Crystals that contain niobium, calculated density of states near the Fermi level, formation energy and volume per atom

The table below lists the density of states near the Fermi level, formation energy and volume per atom of 6 crystals that contain niobium, calculated with PBEsol in Quantum ESPRESSO 7.5.

```
crystal    structure  DOS within 0.2 eV of the Fermi level (states/eV per atom)  formation energy (eV/atom)  volume per atom (Å³)
TiNbSi4         F222                                                      0.257                       -0.67                 14.09
ScNbSi4         F222                                                      0.351                       -0.57                 15.02
Ti2NbCN2        Immm                                                      0.362                       -1.46                  9.90
NbAlTlAs2      P-4m2                                                      0.439                       -0.05                 23.47
Nb2WMo2         R-3m                                                      0.527                       -0.09                 16.15
NbMnAs2        P-3m1                                                      0.617                       -0.45                 15.87
```

Every crystal held the same position whether ordered by volume per atom or by formation energy. The formation energy ranged from -1.46 eV/atom for Ti2NbCN2 to -0.05 eV/atom for NbAlTlAs2.